Table of surface energy and mean nearest-neighbour distance for films that contain tin

Below are the surface energy and mean nearest-neighbour distance of 13 films that contain tin. All values come from MACE-MPA-0 calculations run in MACE.

| crystal | crystal structure | film | surface energy (J/m²) | mean nearest-neighbour distance (Å) |
|---|---|---|---|---|
| Sn3Te2Se(010) | C2/m | 19.7 Å | 0.241 | 2.9861 |
| Ni3Sn4(001) | C2/m | 10.2 Å | 0.844 | 2.5815 |
| SnAs(001) | rock salt | 8.6 Å | 0.389 | 2.8121 |
| Si3SnC4(11-20) | P3m1 | 6.4 Å | 1.772 | 1.8623 |
| VCo2Sn(110) | Heusler | 6.4 Å | 1.440 | 2.5028 |
| HfSnS4(110) | Imma | 5.2 Å | 0.373 | 2.4362 |
| NiCuAgSn(010) | P2_1/m | 8.6 Å | 0.828 | 2.6240 |
| CdSnTe3(11-20) | R3m | 4.4 Å | 0.013 | 2.8809 |
| AuPdSn8(010) | C222 | 11.8 Å | 0.346 | 2.8173 |
| SnPbTeS(11-20) | R3m | 6.6 Å | 0.318 | 2.7749 |
| ZnSnSb2(11-20) | R3m | 4.4 Å | 0.322 | 2.7098 |
| SnPb2SeS2(11-20) | P3m1 | 4.3 Å | 0.124 | 2.7054 |
| SnSiO4(001) | P-42_1m | 11.9 Å | 2.247 | 1.8360 |

The highest surface energy in the table belongs to SnSiO4(001) (2.247 J/m²), and the lowest to CdSnTe3(11-20) (0.013 J/m²). Broadly speaking, the crystals whose mean nearest-neighbour distance is larger are the ones whose surface energy is lower.

For AuPdSn8(010) against SnPb2SeS2(11-20) it works the other way: the larger mean nearest-neighbour distance belongs to AuPdSn8(010) (2.8173 Å against 2.7054 Å), but the surface energy of AuPdSn8(010) is higher (0.346 J/m² against 0.124 J/m²). On average, the surface energy is 0.191 J/m² for the 3 crystals that contain tellurium and 0.868 J/m² for all others.